The table lists the defect formation energy, outward shift of the neighbours and maximum shift of a host atom of 11 point defects in crystals that contain gallium. All values were calculated with PET-MAD-S 1.6 in UPET 0.3.1.

| crystal | crystal structure | defect | defect formation energy (eV) | mean outward shift of neighbours (Å) | max. shift of a host atom (Å) |
|---|---|---|---|---|---|
| Al4GaSb2As3 | Imm2 | Al vacancy (next to 2 As and 2 Sb), cell of 29 atoms | 3.0 | −0.2 | 0.5 |
| Al2Ga4Sb3P3 | P-4m2 | Ga vacancy (site 1 of 2), cell of 23 atoms | 2.7 | −0.3 | 0.8 |
| GaPt6Sn | P4/mmm | Sn vacancy, cell of 31 atoms | 2.4 | −0.1 | 0.1 |
| AlGa2SbAs2 | P3m1 | Al-on-As antisite (next to 4 Ga), cell of 24 atoms | 2.3 | 0.0 | 0.0 |
| GaIn4Sb3P2 | R3m | In-on-P antisite (next to 1 Ga and 3 In), cell of 30 atoms | 2.1 | 0.1 | 0.2 |
| Al2Ga2AsN3 | P3m1 | Ga-on-Al antisite (4-fold site), cell of 32 atoms | 1.8 | 0.1 | 0.1 |
| HfGa2Ag | P4/mmm | Ga vacancy, cell of 31 atoms | 1.6 | 0.0 | 0.1 |
| Ga2InAu2 | P6_3/mmc | In vacancy, cell of 29 atoms | 1.4 | 0.0 | 0.1 |
| Al2GaInO6 | R3 | In-on-Ga antisite, cell of 40 atoms | 1.0 | 0.1 | 0.2 |
| Ga2SbAs | P3m1 | Sb-on-As antisite, cell of 36 atoms | 0.3 | 0.1 | 0.1 |
| GaIn4AsP4 | R3m | As-on-P antisite (site 3 of 4), cell of 30 atoms | −0.1 | 0.1 | 0.1 |

In most cases, where the outward shift of the neighbours is larger, the defect formation energy is lower. The In-on-P antisite in GaIn4Sb3P2 goes against this. Its outward shift of the neighbours is larger than that of the In vacancy in Ga2InAu2 (0.1 Å against 0.0 Å). Yet its defect formation energy is higher (2.1 eV against 1.4 eV). The 4 crystals that contain indium have a mean defect formation energy of 1.1 eV. The rest average 2.0 eV.